We calculated the minimum direct gaps of 11 crystals of space group Fm-3m with PBEsol, using Elk, and collected the results in the table. Before these calculations, the structures had been relaxed with a different method, r2SCAN. Mean atomic masses were taken from the formulas, not from the calculations.

| crystal | minimum direct gap (eV) | mean atomic mass (u) |
|---|---|---|
| Rb2NbBiO6 | 0.204 | 56.9 |
| Rb2NbVO6 | 0.579 | 41.1 |
| Cs2PbCl6 | 1.349 | 76.2 |
| Rb2TaNbO6 | 1.694 | 54.1 |
| K2SeBr6 | 1.917 | 70.7 |
| Cs2PtCl6 | 1.924 | 74.8 |
| Rb2NbSbO6 | 2.048 | 48.2 |
| K2SnCl6 | 2.381 | 45.5 |
| HfTiPb2O6 | 2.468 | 73.7 |
| K2NaAsCl6 | 3.219 | 38.9 |
| Rb2LaAgCl6 | 3.512 | 63.0 |

There is no clear tendency between mean atomic mass and minimum direct gap among these crystals. The 4 crystals that contain niobium have a mean minimum direct gap of 1.131 eV, the others one of 2.396 eV. Whether all of these crystals can be made is beyond what such calculations show, and some are only known on paper.